For 8 crystals of space group R-3 that contain oxygen, the maximum atomic spin moment and band gap were calculated with PBE using the unnamed plane-wave code, and the results are gathered in the following table.

| crystal | max. spin moment of an atom (μB) | band gap (eV) |
|---|---|---|
| MnFeC2O6 | 4.22 | 0.0 |
| TiNiO3 | 1.52 | 1.0 |
| VMnB2O6 | 3.88 | 0.0 |
| Gd2AlGaO6 | 6.80 | 3.0 |
| MgCuO3 | 0.42 | 0.0 |
| La2GaFeO6 | 3.77 | 0.5 |
| La2AlFeO6 | 3.79 | 0.7 |
| La2FeBiO6 | 3.77 | 0.2 |

The band gap offers little guidance as to the maximum atomic spin moment here, since the two show no clear connection across the table.